Computed bulk modulus, Poisson's ratio and Debye temperature for crystals of space group R3

All entries are calculated values: the bulk modulus, Poisson's ratio and Debye temperature of 12 crystals of space group R3, computed with r2SCAN using VASP.

```
crystal    bulk modulus (GPa)  Poisson's ratio  elastic Debye temperature (K)
Hg6Se5S                  49.9           0.3773                            143
TiPbBi2O6                84.2           0.4319                            163
Cd6Se5S                  53.2           0.3698                            185
Co3PtSi4                236.5           0.3338                            471
Co3IrSi4                249.9           0.3098                            521
Co3PdSi4                224.1           0.3159                            535
Si13Sn                   91.7           0.2146                            580
Si13Ge                   95.9           0.2109                            625
Co3NiSi4                239.0           0.2854                            634
ScAlGa2O6               221.4           0.2979                            694
AlGa3O6                 241.5           0.2901                            705
Al3GaO6                 251.8           0.2538                            904
```

With 0.4319, TiPbBi2O6 has the highest Poisson's ratio of all entries, whereas the Poisson's ratio of Si13Ge, 0.2109, is the lowest. A higher Debye temperature is, for most entries, accompanied by a lower Poisson's ratio. This does not apply to every pair. ScAlGa2O6 has a higher Debye temperature than Si13Sn (694 K and 580 K) and nevertheless a higher Poisson's ratio (0.2979 and 0.2146). For Co3NiSi4 0.2854, Co3PdSi4 0.3159, Co3PtSi4 0.3338, where only one element changes down a group, each step brings a rise in the Poisson's ratio. For the crystals that contain silicon, 6 in number, the Poisson's ratio averages 0.2784. The others average 0.3368.